Results for crystals that contain vanadium: densities of states near the Fermi level

We calculate densities of states near the Fermi level for 10 crystals that contain vanadium with r2SCAN, using VASP, and list them below. All structures were relaxed with PBEsol before these calculations. The mean atomic mass is not a calculated result. It follows from the formula. These calculations do not show whether all of these crystals can be made. Some exist only on paper.

```
crystal	structure	mean atomic mass (u)	DOS within 0.2 eV of the Fermi level (states/eV per atom)
VC	WC type	31	0.36
VAl3	I4/mmm	33	0.21
VFeC	P3m1	40	0.68
VCrMo2N4	P-6m2	44	0.45
VWO5	I4mm	45	0.31
La2VAlO6	P4/mmm	45	0.20
Nb2VN3	P-3m1	46	0.59
TiVGe2	Pmmm	61	0.65
Ba2VBiO6	P4/mmm	63	0.15
V2FeRu	P4/mmm	65	0.94
```

The highest density of states near the Fermi level belongs to V2FeRu (0.94 states/eV per atom), the lowest to Ba2VBiO6 (0.15 states/eV per atom). The mean atomic mass and the density of states near the Fermi level show no clear relation here. Averaged over the 3 crystals that contain oxygen, the density of states near the Fermi level is 0.22 states/eV per atom. The others average 0.55 states/eV per atom.